The table lists the maximum gap near the Fermi level and outward shift of the neighbours of 8 point defects in crystals that contain scandium. We calculate all values with PBEsol in VASP.

| crystal | crystal structure | defect | max. gap near the Fermi level (eV) | mean outward shift of neighbours (Å) |
|---|---|---|---|---|
| Sc2InN3 | Immm | Sc-on-In antisite, cell of 30 atoms | 0.957 | -0.1 |
| Sc3InN4 | I4/mmm | Sc-on-In antisite, cell of 32 atoms | 0.433 | -0.1 |
| Y3Sc2InN6 | Pm | Sc-on-Y antisite (site 3 of 3), cell of 24 atoms | 0.532 | -0.1 |
| ScInN2 | P3m1 | Sc-on-In antisite (site 1 of 3), cell of 36 atoms | 1.159 | 0.0 |
| YScTa2O8 | P2 | Sc-on-Ta antisite (site 2 of 2), cell of 24 atoms | 3.969 | 0.1 |
| ScAlN2 | R-3m | N-on-Al antisite, cell of 28 atoms | 0.655 | 0.1 |
| ScGaO3 | R3c | Sc vacancy, cell of 39 atoms | 3.482 | 0.2 |
| ScAl3O6 | R3 | Al vacancy (site 2 of 3), cell of 39 atoms | 4.767 | 0.2 |

The maximum gap near the Fermi level ranges from 0.433 eV for the Sc-on-In antisite in Sc3InN4 up to 4.767 eV for the Al vacancy in ScAl3O6. Crystals with a larger maximum gap near the Fermi level tend to have a larger outward shift of the neighbours as well. Compared with the N-on-Al antisite in ScAlN2, the Sc-on-In antisite in ScInN2 goes against the trend. It has a larger maximum gap near the Fermi level, 1.159 eV instead of 0.655 eV, and still its outward shift of the neighbours of 0.0 Å is smaller than the 0.1 Å of the N-on-Al antisite in ScAlN2. Taking the 3 crystals that contain oxygen as one group, we obtain a mean maximum gap near the Fermi level of 4.073 eV. The other crystals give 0.747 eV.